The 9 films with (010) faces that contain tin in the table below were calculated with PBEsol in the unnamed code, and for each we give the work function, surface energy and mean nearest-neighbour distance.

| crystal | crystal structure | film | work function (eV) | surface energy (J/m²) | mean nearest-neighbour distance (Å) |
|---|---|---|---|---|---|
| InSn(010) | C2/m | 6.7 Å | 4.0 | 0.43 | 3.13 |
| In3Sn(010) | Cm | 11.0 Å | 4.0 | 0.33 | 2.84 |
| AuSn4(010) | Ccce | 11.8 Å | 4.1 | 0.45 | 2.83 |
| SnPb4Se5(010) | R-3m | 6.4 Å | 4.1 | 0.55 | 2.81 |
| NbSn2(010) | Fddd | 4.9 Å | 4.1 | 1.20 | 2.74 |
| AuSn2Sb2(010) | Aea2 | 6.6 Å | 4.3 | 0.38 | 2.74 |
| CuAg2Sn(010) | Pm | 11.5 Å | 4.6 | 0.84 | 2.73 |
| NiSn(010) | Pnma | 9.5 Å | 4.6 | 1.44 | 2.52 |
| Ni3Ag2Sn2(010) | Cm | 4.0 Å | 4.5 | 1.21 | 2.45 |

At the top end of the surface energy values sits NiSn(010) with 1.44 J/m². At the bottom end is In3Sn(010) with 0.33 J/m². Broadly, where the surface energy is higher, the mean nearest-neighbour distance is smaller. One departure concerns AuSn4(010) and AuSn2Sb2(010). With 0.45 J/m², AuSn4(010) has a higher surface energy than AuSn2Sb2(010) with 0.38 J/m², but its mean nearest-neighbour distance is larger: 2.83 Å compared with 2.74 Å.